### Table of outward shift of the neighbours and maximum gap near the Fermi level for point defects in crystals that contain oxygen

We calculated the outward shift of the neighbours and maximum gap near the Fermi level of 10 point defects in crystals that contain oxygen with r2SCAN in VASP 6.6.1. The results are collected in the table.

| crystal | crystal structure | defect | mean outward shift of neighbours (Å) | max. gap near the Fermi level (eV) |
|---|---|---|---|---|
| MgZn5O6 | P3m1 | O vacancy (site 1 of 6), cell of 35 atoms | -0.1 | 1.04 |
| TiO2 | P2_1/c | Ti vacancy, cell of 23 atoms | 0.1 | 1.28 |
| NbAlPb2O6 | Pmm2 | Pb vacancy, cell of 29 atoms | 0.0 | 1.54 |
| MgZn7O8 | Cm | O vacancy (site 3 of 6), cell of 31 atoms | -0.1 | 2.06 |
| Hf2N2O | I4/mmm | Hf vacancy, cell of 24 atoms | 0.1 | 2.07 |
| MgZn2O3 | R3 | Zn vacancy (site 2 of 2), cell of 23 atoms | 0.2 | 2.23 |
| Hf2SiGeO8 | I-4 | O vacancy (next to 1 Si), cell of 23 atoms | -0.2 | 2.85 |
| K3NbO8 | I-42m | K vacancy (12-fold site), cell of 23 atoms | 0.0 | 3.07 |
| SiGeSn2O8 | C2 | Ge-on-Sn antisite, cell of 24 atoms | -0.2 | 3.50 |
| Na2MoO4 | spinel | Na vacancy, cell of 27 atoms | 0.1 | 4.66 |

For these crystals, the maximum gap near the Fermi level and the outward shift of the neighbours appear unrelated.